Crystals of space group Fm-3m that contain copper and their calculated maximum zone-centre phonon frequency without LO shift, volume per atom and density of states near the Fermi level

Using the unnamed code with PBEsol, we computed the maximum zone-centre phonon frequency without LO shift, volume per atom and density of states near the Fermi level of 6 crystals of space group Fm-3m that contain copper, and the table reports the results. The column for the mean atomic mass is derived from the formula rather than from the calculations.

```
crystal	max. phonon at Γ, no LO shift (cm⁻¹)	volume per atom (Å³)	mean atomic mass (u)	DOS within 0.2 eV of the Fermi level (states/eV per atom)
CuAg7	197.0	16.1	102	0.3
InCu6Sn	228.8	13.7	77	0.3
Cu7Pd	278.4	11.8	69	0.3
Cu7Rh	283.2	11.7	68	0.5
NiCu7	272.5	11.2	63	0.3
AlCu3	298.0	12.0	54	0.3
```

Crystals with a larger volume per atom tend to have a higher mean atomic mass as well, although the trend is not strict. Compared with Cu7Rh, AlCu3 has a larger volume per atom (12.0 Å³ versus 11.7 Å³) but a mean atomic mass that is lower (54 u versus 68 u), contrary to the general tendency. The volume per atom ranges from 11.2 Å³ for NiCu7 to 16.1 Å³ for CuAg7.